Each row of the table is one of 13 tin-doped crystals that contain sulfur, and the columns give the substitution energy, gap between filled and empty levels and change in volume per atom. These numbers were not measured but calculated, with r2SCAN in the unnamed plane-wave code.

| crystal | crystal structure | defect | substitution energy (eV) | gap between filled and empty levels (eV) | change in volume (%) |
|---|---|---|---|---|---|
| Na3SbSeS3 | R3m | Sn-doped, cell of 32 atoms | 0.5 | 0.00 | -0.98 |
| Ag3SbS3 | R3c | Sn-doped, cell of 42 atoms | 0.2 | 0.00 | -0.91 |
| Pb2SeS | P4/mmm | Sn-doped, cell of 32 atoms | 0.5 | 0.26 | 0.21 |
| InAg2BiS4 | Pmn2_1 | Sn-doped, cell of 32 atoms | 1.3 | 0.00 | 0.59 |
| CdS | wurtzite | Sn-doped, cell of 48 atoms | 1.6 | 0.84 | 1.23 |
| Ag2GeS3 | Cmc2_1 | Sn-doped, cell of 36 atoms | -0.1 | 0.86 | 1.52 |
| SrAlGaS4 | P4/nbm | Sn-doped, cell of 28 atoms | 3.8 | 0.46 | 1.58 |
| SiS2 | I-42d | Sn-doped, cell of 48 atoms | 1.0 | 3.15 | 1.76 |
| Ga2SeS2 | I4_1md | Sn-doped, cell of 30 atoms | 1.9 | 0.52 | 2.07 |
| PtS | P4_2/mmc | Sn-doped, cell of 32 atoms | 3.2 | 0.02 | 2.13 |
| Ga2Ag2TeS3 | C2 | Sn-doped, cell of 32 atoms | 1.7 | 0.00 | 2.38 |
| AlAgS2 | P3m1 | Sn-doped, cell of 36 atoms | 2.8 | 0.00 | 2.45 |
| ZrP2S6 | P4_2/m | Sn-doped, cell of 36 atoms | 1.8 | 0.00 | 3.65 |

In this table, the gap between filled and empty levels and the substitution energy do not seem to be related in any clear way.